This memo covers 10 point defects in crystals that contain selenium. Their distance to the site's neighbours, substitution energy and change in volume per atom were calculated with VASP using PBE+D3(BJ), and the results are tabulated below.

| crystal | crystal structure | defect | mean distance to neighbours (Å) | substitution energy (eV) | change in volume (%) |
|---|---|---|---|---|---|
| HfSn3Se6S2 | P3m1 | P-doped, cell of 36 atoms | 2.5685 | 2.057 | -1.9 |
| Mo4Te3SeS4 | Cm | V-doped, cell of 24 atoms | 2.4104 | -0.252 | -1.2 |
| BiSbSe3 | R3m | Ge-doped, cell of 35 atoms | 2.8143 | 0.453 | -1.1 |
| Mo2Se3S | P3m1 | P-doped, cell of 24 atoms | 2.4152 | 1.547 | -0.9 |
| NbWSe4 | P-6m2 | V-doped, cell of 24 atoms | 2.5009 | -0.221 | -0.5 |
| W2TeSe3 | P-3m1 | Cl-doped, cell of 36 atoms | 2.5136 | 1.137 | -0.5 |
| In4TeSe2S | P3m1 | Sn-doped, cell of 32 atoms | 2.7780 | 0.956 | 0.6 |
| Bi3Sb3Te5Se4 | Cm | Cl-doped, cell of 30 atoms | 3.1776 | -0.338 | 0.8 |
| GaInTeSe | P3m1 | Bi-doped, cell of 32 atoms | 2.8776 | 1.922 | 1.0 |
| Pt2TeSe2S | Pm | Bi-doped, cell of 24 atoms | 2.7434 | 0.160 | 1.1 |

At the top of the range for substitution energy is P-doped HfSn3Se6S2, with 2.057 eV. At the bottom is Cl-doped Bi3Sb3Te5Se4, with -0.338 eV. For this set of crystals, knowing the substitution energy gives little guide to the change in volume per atom. Only neutral defects are considered. Their energies assume exchange of atoms with the pure elements.